Values of elastic constant C33, elastic constant C11 and elastic constant C44 for 13 crystals of space group P-4m2 are given below. They were calculated with SevenNet at the SevenNet-0 level.

| crystal | C33 (GPa) | C11 (GPa) | C44 (GPa) |
|---|---|---|---|
| WSiC2 | 285 | 377.5 | 36 |
| Co3Rh3WMo | 264 | 247.6 | 78 |
| TaCo3Ru3Mo | 244 | 250.5 | 41 |
| ScGaCuC2 | 240 | 186.9 | 36 |
| FeNi3Pd3Pt | 222 | 210.7 | 68 |
| ScGaCdC2 | 211 | 84.1 | 43 |
| Fe3Co2Ni7 | 193 | 207.4 | 71 |
| GaBP2 | 159 | 141.8 | 47 |
| LuTaSe4 | 113 | 117.5 | 8 |
| Ga2AsP | 106 | 108.1 | 35 |
| Ga2SbAs | 72 | 70.5 | 21 |
| MgCdS2 | 67 | 84.3 | 27 |
| In2SbAs | 56 | 57.4 | 15 |

Where the elastic constant C11 is higher, the elastic constant C33 is mostly higher too. Compare LuTaSe4 with ScGaCdC2. The elastic constant C11 is 117.5 GPa for LuTaSe4 and 84.1 GPa for ScGaCdC2. The elastic constant C33 is 113 GPa for LuTaSe4 and 211 GPa for ScGaCdC2, so LuTaSe4 has the lower elastic constant C33 despite its higher elastic constant C11.

Whether every crystal here can be made is not shown by these calculations. Some are known only on paper.